### Crystals of three elements: maximum atomic spin moment and density of states near the Fermi level

The table covers 9 crystals of three elements. Their maximum atomic spin moment and density of states near the Fermi level were not measured but calculated, using revPBE as implemented in SIESTA 5.4.2. The structures used here had first been relaxed with PBEsol. The column of mean atomic mass was derived from the chemical formula alone and was not calculated.

```
crystal             mean atomic mass (u)  max. spin moment of an atom (μB)  DOS within 0.2 eV of the Fermi level (states/eV per atom)
CoCuO4 (Cmmm)                       31.1                               1.0                                                        0.7
SrTi3O6 (R32)                       32.7                               1.0                                                        0.5
Cr3C2F (P-4m2)                      33.2                               1.4                                                        0.5
Fe3C2F (P-4m2)                      35.1                               1.2                                                        0.6
Mn2ZnAl (P4/mmm)                    50.6                               2.6                                                        0.7
CoNi2Cu (P2/m)                      60.0                               1.7                                                        1.3
BiFeO3 (R3c)                        62.6                               3.0                                                        0.6
Fe5Ni2Pt3 (P4/mmm)                  98.2                               2.9                                                        0.7
CoAgAu2 (C2/m)                     140.2                               1.8                                                        0.9
```

Where the mean atomic mass was higher, the maximum atomic spin moment was mostly larger too. An example that did not follow was CoAgAu2 against BiFeO3. The mean atomic mass was 140.2 u for CoAgAu2 and 62.6 u for BiFeO3, yet the maximum atomic spin moment of CoAgAu2 (1.8 μB) was smaller than that of BiFeO3 (3.0 μB). The 3 crystals that contain iron averaged 2.4 μB in maximum atomic spin moment, while all other crystals averaged 1.6 μB.